# Crystals that contain strontium: formation energy and net spin moment per atom

This table holds calculated formation energy and net spin moment per atom for 11 crystals that contain strontium. The method is PBE+U, and the program is VASP. Mean atomic mass comes straight from the formula, not from the calculations.

| crystal | formation energy (eV/atom) | net moment per atom (μB) | mean atomic mass (u) |
|---|---|---|---|
| SrCaNiF6 (Aea2) | -3.550 | 0.22 | 33 |
| Sr2VMn2F12 (P-1) | -3.442 | 0.65 | 33 |
| Sr2MnSi2O7 (P-42_1m) | -3.213 | 0.00 | 33 |
| Sr2CaV2O7 (I4/mmm) | -2.961 | 0.00 | 36 |
| Sr3VMnO7 (Amm2) | -2.818 | 0.33 | 40 |
| SrMn2B2O6 (I-42m) | -2.655 | 0.00 | 29 |
| SrCaV4O8 (Imm2) | -2.598 | 0.57 | 33 |
| Sr2GaFeO5 (Fmmm) | -2.564 | 0.00 | 42 |
| Sr3Mn3B2O12 (P-62m) | -2.524 | 0.45 | 32 |
| Ba2SrCr6O15 (C2) | -2.352 | 0.50 | 38 |
| SrFeGe2O6 (C2/c) | -2.336 | 0.40 | 38 |

Sorting by net spin moment per atom does not bring the formation energy into any clear order.